Here we collect 15 films that contain zinc. For each, the electron affinity and band gap were calculated with HSE06@PBE, using GPAW 26.7.0. The crystal structures used here had been relaxed beforehand with r2SCAN.

```
crystal	crystal structure	film	electron affinity (eV)	band gap (eV)
ZnTe(110)	zinc blende	13.1 Å	3.21	2.4
ZnO(110)	zinc blende	8.1 Å	4.51	2.9
ZnCdSe2(010)	Pmc2_1	14.4 Å	4.09	2.1
ZnCdTe2(010)	Cm	8.8 Å	3.41	2.3
ZnF2(001)	rutile	6.3 Å	3.74	6.3
ZnBeHgTe3(010)	Cm	8.5 Å	3.27	2.3
CdZnS2(11-20)	R3m	5.9 Å	3.65	3.0
ZnBeCdSe3(11-20)	P3m1	7.9 Å	3.54	2.9
ZnHgS2(11-20)	R3m	4.0 Å	3.75	2.9
ZnIn2Se4(101)	I-42m	10.2 Å	4.49	1.9
ZnS(110)	zinc blende	7.7 Å	3.26	3.6
Zn3SeS2(010)	Imm2	17.3 Å	3.53	3.0
Zn2HgTe3(11-20)	P3m1	8.8 Å	3.61	2.0
Zn2CdS3(100)	Cmc2_1	11.9 Å	3.74	3.3
ZnPbS2(11-20)	R3m	3.9 Å	3.04	2.9
```

The band gap ranges from 1.9 eV for ZnIn2Se4(101) up to 6.3 eV for ZnF2(001). For this set of crystals, the electron affinity and the band gap vary without any clear link between them. The electron affinity of ZnF2(001) (3.74 eV) is close to that of ZnHgS2(11-20) (3.75 eV). Their band gap, however, is quite different, 6.3 eV for ZnF2(001) and 2.9 eV for ZnHgS2(11-20).